# Computed minimum direct gap, electron affinity and ionisation energy across films with (010) faces

Below are 10 films with (010) faces with their minimum direct gap, electron affinity and ionisation energy, as calculated using CP2K with LDA.

| crystal | crystal structure | film | minimum direct gap (eV) | electron affinity (eV) | ionisation energy (eV) |
|---|---|---|---|---|---|
| KClO3(010) | – | 8 Å, O at the surface | 4.825 | 1.9 | 6.7 |
| Al2GaN3(010) | – | 14 Å, Al at the surface | 2.657 | 3.4 | 5.7 |
| AlB2N3(010) | Cm | 7.9 Å | 2.549 | 2.8 | 5.3 |
| Mg3Zn2O5(010) | Immm | 4.2 Å | 2.216 | 3.1 | 5.3 |
| CdSiN2(010) | Pna2_1 | 10.0 Å | 1.882 | 4.4 | 6.0 |
| Zn3Hg2SeS4(010) | Imm2 | 4.0 Å | 1.550 | 3.8 | 5.3 |
| AlGa2N3(010) | Immm | 4.2 Å | 1.499 | 3.4 | 4.8 |
| Ga2In3As2P3(010) | Imm2 | 4.0 Å | 1.252 | 4.0 | 5.2 |
| AlGa2As3(010) | Imm2 | 18.1 Å | 1.218 | 4.3 | 5.1 |
| Al2GaAs2P(010) | Imm2 | 5.9 Å | 0.638 | 5.0 | 5.4 |

At the top of the electron affinity range sits Al2GaAs2P(010) with 5.0 eV. At the bottom is KClO3(010) with 1.9 eV. By and large, minimum direct gap decreases as electron affinity increases across these crystals. Against the tendency, CdSiN2(010) shows a larger electron affinity than AlGa2N3(010) (4.4 eV vs. 3.4 eV), while its minimum direct gap is larger (1.882 eV vs. 1.499 eV). For the 3 entries that contain arsenic, the mean electron affinity comes to 4.4 eV. For the rest it is 3.3 eV.